## Table of distance to the site's neighbours and change in volume per atom for point defects in crystals that contain boron

Each of the 17 point defects in crystals that contain boron below is given with its distance to the site's neighbours and change in volume per atom. These were calculated with MACE-MPA-0 in MACE.

| crystal | crystal structure | defect | mean distance to neighbours (Å) | change in volume (%) |
|---|---|---|---|---|
| Al2GaBAs4 | Pm | Ge-doped, cell of 32 atoms | 2.5258 | 2.35 |
| MgTiB2O6 | R-3 | 14.3% Cu | 2.1715 | 0.19 |
| ZrB2 | P6/mmm | Hf-doped, cell of 24 atoms | 2.5467 | -0.53 |
| AlFe2B2 | Cmmm | 10% C | 1.6690 | -0.52 |
| HfTiBN | R3m | Pb-doped, cell of 28 atoms | 2.4567 | 2.17 |
| InB3P4 | P-4m2 | 12.5% Se | 2.1364 | 3.91 |
| ScBS3 | I-4m2 | Be-doped, cell of 25 atoms | 2.1996 | 1.31 |
| Ru3OsB8 | Amm2 | Mn-doped, cell of 36 atoms | 2.1665 | -0.87 |
| B6P5N | Cm | Si-doped, cell of 48 atoms | 1.8460 | 1.43 |
| B6As | R-3m | Ge-doped, cell of 28 atoms | 2.0434 | 3.48 |
| Ti4Al2BC | P-3m1 | O-doped, cell of 32 atoms | 2.1373 | -0.82 |
| Ni2B | I4/mcm | 25% Co | 2.4673 | -0.82 |
| B2PN | P3m1 | 11.1% Ge | 2.0081 | 0.11 |
| ThNi2B2C | I4/mmm | Cu-doped, cell of 30 atoms | 2.1780 | 0.51 |
| RhB | NiAs type | S-doped, cell of 32 atoms | 2.3005 | 1.91 |
| Ba3BAsO3 | P6_3/mmc | 16.7% F | 1.4814 | 0.45 |
| HfB2 | P6/mmm | 25% Mg | 2.5158 | -0.97 |

In this table, the distance to the site's neighbours does not clearly track the change in volume per atom.